### Computed Debye temperature, shear modulus and minimum optical phonon frequency for crystals that contain niobium

Below are SevenNet-l3i5 values of Debye temperature, shear modulus and minimum optical phonon frequency for 9 crystals that contain niobium, all calculated with SevenNet.

<table>
<tr><th>crystal</th><th>elastic Debye temperature (K)</th><th>shear modulus (GPa)</th><th>min. optical phonon at Γ (cm⁻¹)</th></tr>
<tr><td>TaNbN2 (P-3m1)</td><td>580</td><td>172.2</td><td>127.98</td></tr>
<tr><td>ZrTa2NbN4 (Cmmm)</td><td>361</td><td>64.2</td><td>-144.96</td></tr>
<tr><td>Ba2HfNbO6 (P4/mmm)</td><td>453</td><td>81.3</td><td>77.58</td></tr>
<tr><td>TaNbAg2O6 (R3)</td><td>246</td><td>22.1</td><td>51.00</td></tr>
<tr><td>Nb8Ag2O21 (C2/m)</td><td>451</td><td>54.8</td><td>36.35</td></tr>
<tr><td>Zr3NbO8 (Pmmm)</td><td>550</td><td>82.3</td><td>-209.70</td></tr>
<tr><td>K8NbGaO8 (C2/m)</td><td>220</td><td>8.8</td><td>-180.01</td></tr>
<tr><td>TaNbAl2O8 (I-4)</td><td>438</td><td>49.6</td><td>152.22</td></tr>
<tr><td>Ta3Nb (Fm-3m)</td><td>138</td><td>16.6</td><td>106.70</td></tr>
</table>

Of all entries, TaNbN2 has the highest Debye temperature, at 580 K, and Ta3Nb the lowest Debye temperature, at 138 K. Across the table, a higher Debye temperature and a higher shear modulus generally occur together. The trend does not hold for Nb8Ag2O21 and ZrTa2NbN4, among others: Nb8Ag2O21 has the higher Debye temperature of the two (451 K against 361 K) but a lower shear modulus (54.8 GPa against 64.2 GPa). In this table, imaginary phonon frequencies are listed as negative values. Any negative entry therefore means that the structure is unstable in the given form.